## Table of mean nearest-neighbour distance and density: crystals of space group I4/mmm

The mean nearest-neighbour distance and density below were calculated for 9 crystals of space group I4/mmm with vdW-DF-C09, using SIESTA 5.4.2. Mean atomic masses are fixed by the formulas and need no calculation.

```
crystal	mean atomic mass (u)	mean nearest-neighbour distance (Å)	density (g/cm³)
PdBi2	175	2.98	11.8
TaAs2	110	2.77	10.9
Pd2BC2	50	1.73	8.0
NbAs2	81	2.77	8.0
Al2Ru	52	2.60	6.2
Ba2Fe2S2OF2	56	2.41	5.4
Sr2Fe2S2OF2	45	2.33	4.8
CaGe4S5	49	2.69	4.0
Na4AsBr	41	3.03	2.4
```

Of all entries, PdBi2 has the highest density (11.8 g/cm³) and Na4AsBr the lowest (2.4 g/cm³). Crystals with a higher mean atomic mass mostly have a higher density as well. Against this tendency, the mean atomic mass of Ba2Fe2S2OF2 exceeds that of Pd2BC2 (56 u against 50 u), while its density is lower: 5.4 g/cm³ against 8.0 g/cm³. Ba2Fe2S2OF2 is less dense than Pd2BC2 despite heavier atoms, because its atoms take up more room: 17.36 Å³ per atom against 10.30 Å³. Density is the mean atomic mass divided by the volume per atom, so the extra room outweighs the extra mass. The 3 crystals that contain sulfur have a mean density of 4.7 g/cm³. The others average 7.9 g/cm³.